Computed formation energy, minimum optical phonon frequency and maximum zone-centre phonon frequency without LO shift for crystals that contain calcium

Calculations with MACE-MPA-0 in MACE 0.3.16 provided the formation energy, minimum optical phonon frequency and maximum zone-centre phonon frequency without LO shift of 14 crystals that contain calcium, which are listed in the table below.

| crystal | structure | formation energy (eV/atom) | min. optical phonon at Γ (cm⁻¹) | max. phonon at Γ, no LO shift (cm⁻¹) |
|---|---|---|---|---|
| Cs4CaPb3Br12 | Im-3m | -1.6241 | -29 | 180.62 |
| Rb2Ca2SbAs | P4mm | -0.8289 | 49 | 188.62 |
| CaCd2SbP | P3m1 | -0.4923 | 60 | 194.29 |
| CaEuMn4P4 | P2/m | -0.7139 | 93 | 330.19 |
| Ca2InPO2 | I4/mmm | -1.7493 | -157 | 418.95 |
| CaRu2SnO6 | R32 | -1.4845 | -176 | 542.00 |
| CaZrGa2O6 | R32 | -2.5349 | -245 | 698.17 |
| SrCaTiRuO6 | P4mm | -2.5685 | -80 | 705.27 |
| SrCaSn2O6 | Pmm2 | -2.3002 | 58 | 720.75 |
| SrCaSn2O6 | I-42m | -2.3576 | -137 | 725.63 |
| Ca2HfNbO6 | P4/mmm | -3.0887 | -155 | 736.82 |
| Ca2TaSbO6 | I4/m | -2.5916 | -183 | 770.79 |
| SrCaScIrO6 | F-43m | -2.4890 | -176 | 796.42 |
| NaCaNbBiO6 | F-43m | -2.1013 | -220 | 798.63 |

Of all entries, CaCd2SbP shows the highest formation energy and Ca2HfNbO6 the lowest, with values of -0.4923 eV/atom and -3.0887 eV/atom. A crystal with a higher formation energy usually has a lower maximum zone-centre phonon frequency without LO shift, with some exceptions. The comparison of NaCaNbBiO6 with SrCaTiRuO6 departs from the trend: the formation energy is -2.1013 eV/atom for NaCaNbBiO6 and -2.5685 eV/atom for SrCaTiRuO6, but the maximum zone-centre phonon frequency without LO shift is 798.63 cm⁻¹ and 705.27 cm⁻¹, so NaCaNbBiO6 has the higher value.

The table reports imaginary frequencies with a negative sign. Where one appears, the structure is unstable in its present form.